The values in the following table are net spin moment per atom and formation energy for 18 crystals that contain manganese, all computed with PBE in VASP 6.6.1.

| crystal | net moment per atom (μB) | formation energy (eV/atom) |
|---|---|---|
| CaMnO3 (I4/mcm) | 0.000 | -2.30 |
| Mn3Co2Si3 (Cmcm) | 0.005 | -0.40 |
| La2MnCo3Si4 (P-4m2) | 0.057 | -0.67 |
| Mn2Co4Mo6C (Fd-3m) | 0.198 | -0.08 |
| MnAl10Ni2Mo2 (Cm) | 0.223 | -0.22 |
| LaMnAl4 (Pmma) | 0.278 | -0.36 |
| Sr2ZrMnO6 (P4/mmm) | 0.300 | -2.74 |
| MnZnSn2O6 (R3) | 0.499 | -1.51 |
| ZrHfMn2Si2 (P-62m) | 0.557 | -0.68 |
| Mn2Cu3Sb4 (P6_3/mmc) | 0.562 | 0.01 |
| LaMnCu5 (Pnma) | 0.589 | -0.06 |
| ScMn2Si2 (Pbcm) | 0.592 | -0.56 |
| Mn15Fe8B6 (Fm-3m) | 0.658 | -0.20 |
| VMn2BiO7 (Cm) | 0.727 | -1.77 |
| Mn4As2C (P-62m) | 1.139 | -0.10 |
| CaMn2Se4 (spinel) | 1.143 | -0.73 |
| MgMnO2 (R-3m) | 1.250 | -1.98 |
| MnCrAs2 (P-3m1) | 1.324 | -0.21 |

The net spin moment per atom is largest for MnCrAs2, with 1.324 μB, and smallest for CaMnO3, with 0.000 μB. There is no clear link between net spin moment per atom and formation energy in this set. For the 3 entries that contain cobalt, the mean net spin moment per atom is 0.087 μB. The remaining entries give 0.656 μB.